The table lists Drude plasma energy, elastic constant C44, Poisson's ratio and elastic constant C13 for 6 crystals of two elements, calculated with r2SCAN in the unnamed plane-wave code.

```
crystal  structure  Drude plasma energy (eV)  C44 (GPa)  Poisson's ratio  C13 (GPa)
Li2F     CdI2 type                     4.650        4.1            0.290      −2.07
ScTe     NiAs type                     3.131       63.1            0.265      60.08
AlCu          R-3m                     8.170       53.4            0.323      67.32
Al3W2       I4/mmm                     4.351      109.1            0.309     114.37
NbMo3       P4/mmm                     7.642       86.1            0.310     145.46
Pd3Mo       I4/mmm                     4.829      127.3            0.319     180.58
```

The Drude plasma energy is highest for AlCu, at 8.170 eV, and lowest for ScTe, at 3.131 eV. The Poisson's ratio is mostly higher where the Drude plasma energy is higher. Compare Li2F with Al3W2. With 4.650 eV, Li2F has the higher Drude plasma energy (against 4.351 eV), yet its Poisson's ratio of 0.290 is lower than the 0.309 of Al3W2.